### A table of gap between filled and empty levels and defect formation energy for point defects in crystals that contain sulfur

We calculated the gap between filled and empty levels and defect formation energy of 12 point defects in crystals that contain sulfur with PBE+D3(BJ). The calculations used VASP. The table gives the results.

```
crystal	crystal structure	defect	gap between filled and empty levels (eV)	defect formation energy (eV)
HfSeS	P3m1	S vacancy (site 1 of 4), cell of 35 atoms	0.000	4.07
GaIn3Se2S2	P3m1	In interstitial, cell of 33 atoms	0.000	1.51
BiSbTe2S	R3m	Sb-on-S antisite, cell of 35 atoms	0.000	1.74
PtSnSe2S2	P3m1	Sn interstitial, cell of 25 atoms	0.000	0.27
ZrSn4S10	P-3m1	Sn interstitial, cell of 46 atoms	0.000	0.63
W4Te3S5	Pm	S-on-W antisite (site 2 of 4), cell of 24 atoms	0.000	4.83
Ga4TeSe2S	P3m1	Ga vacancy (site 2 of 4), cell of 31 atoms	0.000	1.14
W3MoSeS7	P3m1	Se interstitial, cell of 49 atoms	0.166	2.79
WMoSe2S2	P3m1	S vacancy (site 4 of 4), cell of 35 atoms	0.175	3.60
Hf2TiS6	P-3m1	Hf-on-Ti antisite, cell of 36 atoms	0.279	-1.01
LiH3CS3	Pna2_1	H vacancy (site 3 of 3), cell of 63 atoms	0.591	1.68
Sn4Se3S5	P3m1	S vacancy (site 1 of 5), cell of 35 atoms	0.608	1.57
```

The defect formation energy does not follow the gap between filled and empty levels in any clear way here. For the 3 crystals that contain tungsten, the defect formation energy averages 3.74 eV. The remaining crystals average 1.29 eV. The defect formation energy ranges from −1.01 eV for the Hf-on-Ti antisite in Hf2TiS6 to 4.83 eV for the S-on-W antisite in W4Te3S5.